# Mean nearest-neighbour distance, in-plane Young's modulus and minimum direct gap across single layers

This table lists the mean nearest-neighbour distance, in-plane Young's modulus and minimum direct gap of 6 single layers. We calculate all values with r2SCAN in GPAW 26.7.0.

```
crystal  mean nearest-neighbour distance (Å)  in-plane Young's modulus (N/m)  minimum direct gap (eV)
PbCl2                                   2.92                              16                     4.10
YTeCl                                   2.90                              35                     2.66
ZnSnS2                                  2.42                              65                     2.30
SbTeCl                                  2.91                              34                     2.22
Sb                                      2.86                              36                     2.08
PdS2                                    2.17                              66                     1.86
```

PdS2 shows the smallest mean nearest-neighbour distance (2.17 Å), while PbCl2 shows the largest (2.92 Å). Ranked by mean nearest-neighbour distance, the crystals stand in exactly the opposite order to their ranking by in-plane Young's modulus.